This table holds calculated cohesive energies for 8 crystals that contain silicon. The method was PBE, run in the unnamed plane-wave code. The mean atomic mass is not a calculated result. It follows from the formula.

```
crystal	mean atomic mass (u)	cohesive energy (eV/atom)
BSi (P6_3mc)	19.45	5.0
SiF4 (I-43m)	20.82	5.0
HfSiO4 (I4_1/amd)	45.10	7.0
ZrSiO (P4/nmm)	45.10	6.4
ZrSiS (P4/nmm)	50.46	5.8
Ge3Si (I4/mmm)	61.49	3.5
Zr2Si (I4/mcm)	70.18	6.4
CdSiAs2 (I-42d)	72.58	2.9
```

- Knowing the cohesive energy of a crystal in this table says little about its mean atomic mass.
- 3 crystals in the table contain zirconium. Their mean cohesive energy is 6.2 eV/atom. The others average 4.7 eV/atom.
- In cohesive energy, HfSiO4 leads the table with 7.0 eV/atom. CdSiAs2 comes last with 2.9 eV/atom.